## Calculated density of states near the Fermi level, maximum zone-centre phonon frequency without LO shift, Fermi velocity and lattice parameter a of crystals of space group P4_2/mmc

Calculated values of density of states near the Fermi level, maximum zone-centre phonon frequency without LO shift, Fermi velocity and lattice parameter a follow for 7 crystals of space group P4_2/mmc. Method: PBEsol. Program: VASP 6.6.1.

<table>
<tr><th>crystal</th><th>DOS within 0.2 eV of the Fermi level (states/eV per atom)</th><th>max. phonon at Γ, no LO shift (cm⁻¹)</th><th>mean Fermi velocity (×10⁵ m/s)</th><th>a (Å)</th></tr>
<tr><td>CoO</td><td>1.102</td><td>624.24</td><td>1.6</td><td>2.674</td></tr>
<tr><td>CuS</td><td>0.373</td><td>346.41</td><td>6.5</td><td>3.433</td></tr>
<tr><td>NiSe</td><td>0.404</td><td>315.84</td><td>2.5</td><td>3.503</td></tr>
<tr><td>CuSe</td><td>0.335</td><td>254.03</td><td>7.7</td><td>3.630</td></tr>
<tr><td>TiH</td><td>0.571</td><td>1460.29</td><td>2.5</td><td>2.911</td></tr>
<tr><td>MnO</td><td>0.532</td><td>621.62</td><td>2.6</td><td>2.944</td></tr>
<tr><td>SnS</td><td>0.490</td><td>169.10</td><td>5.1</td><td>3.602</td></tr>
</table>

Of the crystals listed, CuSe has the highest Fermi velocity (7.7 ×10⁵ m/s). The lowest belongs to CoO (1.6 ×10⁵ m/s). A higher density of states near the Fermi level tends to go with a lower Fermi velocity, though not in every case. MnO goes against this. Its density of states near the Fermi level is higher than that of NiSe (0.532 states/eV per atom against 0.404 states/eV per atom), yet its Fermi velocity is higher (2.6 ×10⁵ m/s against 2.5 ×10⁵ m/s).